Survey of change in volume per atom and distance to the site's neighbours across point defects in crystals that contain hafnium

For each of 17 point defects in crystals that contain hafnium, the change in volume per atom and distance to the site's neighbours given in the table were obtained from PET-OMat-S calculations carried out with UPET 0.3.1.

| crystal | crystal structure | defect | change in volume (%) | mean distance to neighbours (Å) |
|---|---|---|---|---|
| HfTiBN | R3m | 14.3% Se | 3.8 | 2.525 |
| ZrHfS4 | P2_1/m | Sb-doped, cell of 24 atoms | 1.8 | 2.739 |
| Hf2SiGeO8 | I-4 | 12.5% N | 1.6 | 1.840 |
| HfCu2Te3 | C2/m | Ag-doped, cell of 24 atoms | 1.5 | 2.874 |
| HfAl2W3C2 | P3m1 | Hg-doped, cell of 32 atoms | 1.3 | 2.989 |
| HfWN2 | P-6m2 | 25% Nb | 0.7 | 2.224 |
| Hf4TiN5 | R-3m | 6.67% C | 0.5 | 2.185 |
| ThHf2O6 | P-31m | 2.78% N | 0.4 | 2.229 |
| HfTi2CN2 | P3m1 | Zr-doped, cell of 24 atoms | 0.3 | 2.267 |
| Hf2Ge | I4/mcm | 6.25% Zr | 0.2 | 3.224 |
| HfTiSi2Ge2 | F222 | 12.5% Sc | 0.1 | 2.812 |
| Hf5Ge3 | P6_3/mcm | Ti-doped, cell of 32 atoms | -0.5 | 3.200 |
| Zr3HfO8 | P-4m2 | 8.33% Ta | -0.7 | 1.932 |
| HfNi3 | P6_3/mmc | Ta-doped, cell of 24 atoms | -0.8 | 2.616 |
| HfNbAl6 | C2/m | Fe-doped, cell of 24 atoms | -0.9 | 2.811 |
| MgHfN2 | I-42d | Ga-doped, cell of 32 atoms | -1.3 | 2.007 |
| HfZn2 | cubic Laves | Mo-doped, cell of 24 atoms | -2.0 | 3.018 |

For the crystals listed, change in volume per atom and distance to the site's neighbours appear to be unrelated, at least in any clear way. Of all entries, Hf2Ge with 6.25% Zr has the largest distance to the site's neighbours and Hf2SiGeO8 with 12.5% N the smallest distance to the site's neighbours, at 3.224 Å and 1.840 Å respectively.